A table of crystals of three elements with minimum direct gaps

Here are 12 crystals of three elements. We calculated their minimum direct gaps with revPBE, using Quantum ESPRESSO. The geometries here were relaxed with PBE first. These calculations used them as they were. One column doesn't come from the calculations: the mean atomic mass. You get that from the formula.

```
crystal  structure  minimum direct gap (eV)  mean atomic mass (u)
NaHO          Cmcm                     3.12                  13.3
B3PN2         Imm2                     0.79                  15.2
Al3BN4          Pm                     4.23                  18.5
ZrSiO4       P-6m2                     5.07                  30.6
ScGaO3         R3c                     3.74                  32.5
TaVO5           Pm                     1.46                  44.6
Li2PbO2       C2/c                     2.59                  50.6
ZrHfO4        Cmmm                     3.67                  55.6
LaLuO3        P3m1                     4.51                  72.4
Cs4SnO4       C2/c                     2.60                  79.4
TaVSe5          Pm                     0.55                  89.5
Ba2I2O        Cmmm                     2.80                 108.9
```

Compare the mean atomic mass with the minimum direct gap. There's no clear pattern in this table. Mean minimum direct gap: 3.28 eV for the 9 crystals that contain oxygen, 1.86 eV for the others.